All values below come from PBEsol calculations in VASP and give the mean nearest-neighbour distance, basal-plane thermal expansion coefficient at 300 K and minimum direct gap of 14 crystals of space group P-3m1.

```
crystal,mean nearest-neighbour distance (Å),basal-plane thermal expansion coefficient at 300 K (×10⁻⁶/K),minimum direct gap (eV)
Sr2CaBi2,3.33,14.47,0.147
MgPb2Se3,2.91,15.91,0.429
CaZn2As2,2.60,11.79,0.438
SiGe,2.39,3.49,0.611
Si3Ge,2.37,2.69,0.618
CdPb2SeS2,2.86,15.90,0.656
MgPb2S3,2.79,15.08,0.709
SrZn2P2,2.55,11.12,0.891
ScIn2N3,2.28,9.37,1.181
Mg2SnS3,2.66,13.04,1.352
CaMg2Sb2,2.92,12.34,1.364
BaMg2As2,2.82,11.63,1.480
BaMg2Sb2,3.01,11.78,1.522
Al2GaN3,2.04,8.03,3.958
```

Crystals with a larger basal-plane thermal expansion coefficient at 300 K tend to have a larger mean nearest-neighbour distance as well. Compare MgPb2S3 with BaMg2Sb2: the basal-plane thermal expansion coefficient at 300 K of MgPb2S3 is larger at 15.08 ×10⁻⁶/K (against 11.78 ×10⁻⁶/K), but its mean nearest-neighbour distance of 2.79 Å is smaller than the 3.01 Å of BaMg2Sb2. Splitting the table gives a mean basal-plane thermal expansion coefficient at 300 K of 15.63 ×10⁻⁶/K for the 3 crystals that contain lead and 9.98 ×10⁻⁶/K for the rest. The largest basal-plane thermal expansion coefficient at 300 K belongs to MgPb2Se3 (15.91 ×10⁻⁶/K), the smallest to Si3Ge (2.69 ×10⁻⁶/K).